Crystals that contain selenium: Fermi velocity, density of states near the Fermi level and formation energy

This page collects calculated Fermi velocity, density of states near the Fermi level and formation energy for 17 crystals that contain selenium. The calculations used PBE in VASP 6.6.1. Note on the mass column: these values come from the formulas, not from the calculations.

| crystal | structure | mean Fermi velocity (×10⁵ m/s) | DOS within 0.2 eV of the Fermi level (states/eV per atom) | mean atomic mass (u) | formation energy (eV/atom) |
|---|---|---|---|---|---|
| AgSnTeSe | R3m | 7.85 | 0.303 | 108.3 | −0.22 |
| CrCuSe2 | R-3m | 4.07 | 0.240 | 68.4 | −0.25 |
| Hg2TeSe | R-3m | 6.07 | 0.604 | 151.9 | −0.02 |
| MgCuSeS | Pmm2 | 2.90 | 0.699 | 49.7 | −0.65 |
| FeCuSeO | P3m1 | 2.17 | 0.658 | 53.6 | −0.41 |
| NiPdTeSe | P3m1 | 4.28 | 0.595 | 92.9 | −0.24 |
| GaAuSe2 | C2/m | 6.35 | 0.433 | 106.2 | −0.17 |
| AlAuSe2 | P3m1 | 3.54 | 0.159 | 95.5 | −0.34 |
| InCuSe2 | R3m | 2.86 | 0.151 | 84.1 | −0.39 |
| Cd2TeSe | Amm2 | 3.82 | 0.171 | 107.8 | −0.37 |
| MnNiTeSe | P3m1 | 3.90 | 0.473 | 80.1 | −0.21 |
| BeCdTeSe | R3m | 5.38 | 0.300 | 82.0 | −0.15 |
| TlSe | P6_3/mmc | 5.36 | 0.545 | 141.7 | −0.21 |
| PtTeSe | P3m1 | 4.76 | 0.325 | 133.9 | −0.38 |
| KTiSeO | Pmm2 | 1.70 | 0.457 | 45.5 | −1.58 |
| AuBiTeSe | R3m | 6.86 | 0.311 | 153.1 | −0.11 |
| TeSeO2 | P4/mmm | 3.54 | 0.815 | 59.6 | −0.11 |

The Fermi velocity ranges from 1.70 ×10⁵ m/s for KTiSeO to 7.85 ×10⁵ m/s for AgSnTeSe. Where the Fermi velocity is higher, the mean atomic mass is usually higher too. An example against the trend: BeCdTeSe has a Fermi velocity of 5.38 ×10⁵ m/s, Cd2TeSe one of 3.82 ×10⁵ m/s. The mean atomic mass of BeCdTeSe is 82.0 u, which is lower than 107.8 u for Cd2TeSe. BeCdTeSe has a Fermi velocity of 5.38 ×10⁵ m/s and TlSe one of 5.36 ×10⁵ m/s. Their mean atomic mass values, 82.0 u and 141.7 u, lie well apart. 3 crystals in the table contain oxygen. Their mean Fermi velocity is 2.47 ×10⁵ m/s, compared with 4.86 ×10⁵ m/s for the remaining ones.